For 6 crystals of two elements, the table reports Fermi velocity and density of states near the Fermi level as obtained from calculations with revTPSS. These calculations were carried out in VASP. The crystal structures were relaxed beforehand with PBE. The mean atomic mass is not a calculated result. It follows directly from the chemical formula.

| crystal | mean atomic mass (u) | mean Fermi velocity (×10⁵ m/s) | DOS within 0.2 eV of the Fermi level (states/eV per atom) |
|---|---|---|---|
| ErBi (rock salt) | 188.1 | 0.399 | 8.48 |
| Ag3W (I4/mmm) | 126.9 | 2.213 | 0.97 |
| FeTe (NiAs type) | 91.7 | 2.899 | 0.98 |
| TiMo2 (Fmmm) | 79.9 | 4.505 | 1.05 |
| LiAu3 (I4/mmm) | 149.5 | 10.990 | 0.23 |
| AgAu (P4/mmm) | 152.4 | 11.547 | 0.25 |

The data show a tendency for the Fermi velocity and the density of states near the Fermi level to move in opposite directions. A crystal with a higher Fermi velocity mostly has a lower density of states near the Fermi level. The trend does not hold for TiMo2 relative to Ag3W. The Fermi velocity is higher for TiMo2 (4.505 ×10⁵ m/s) than for Ag3W (2.213 ×10⁵ m/s). The density of states near the Fermi level of TiMo2 (1.05 states/eV per atom) is nonetheless higher than that of Ag3W (0.97 states/eV per atom). AgAu shows the highest Fermi velocity in the table, with 11.547 ×10⁵ m/s. ErBi lies at the other end, with 0.399 ×10⁵ m/s.